The following table gives the formation energy, lattice parameter b and lattice parameter a for 12 crystals of space group Ima2 that contain fluorine. These values come from PBE+U calculations carried out in VASP.

```
crystal    formation energy (eV/atom)  b (Å)   a (Å)
MgFeAg2F7                       -2.48  7.866  10.465
FeCoAg2F7                       -2.07  7.894  10.527
Li2ZnNiF7                       -2.54  6.807  10.546
ZnFeAg2F7                       -2.14  7.886  10.618
MgCrTl2F7                       -2.92  8.453  10.747
ZnCrTl2F7                       -2.59  8.471  10.857
Na2MnInF7                       -2.95  7.828  10.987
Na2MnTlF7                       -2.69  7.835  11.063
Li2CrHgF7                       -2.70  6.656  11.120
Na2CaCrF7                       -3.36  7.649  11.158
Li2CrCdF7                       -2.90  6.973  11.161
Li2CdCoF7                       -2.60  6.505  11.253
```

The formation energy spans from -3.36 eV/atom for Na2CaCrF7 to -2.07 eV/atom for FeCoAg2F7. A higher formation energy is, in most cases, accompanied by a smaller lattice parameter a. Li2CdCoF7 departs from this trend. Its formation energy is higher than that of Na2MnInF7 (-2.60 eV/atom against -2.95 eV/atom), yet its lattice parameter a is larger (11.253 Å against 10.987 Å). A second exception is found for Na2MnTlF7 and MgCrTl2F7. Na2MnTlF7 has the higher formation energy of the two (-2.69 eV/atom against -2.92 eV/atom), yet its lattice parameter a is larger than that of MgCrTl2F7 (11.063 Å against 10.747 Å). The 3 crystals that contain iron have a mean formation energy of -2.23 eV/atom, compared with -2.81 eV/atom for the others.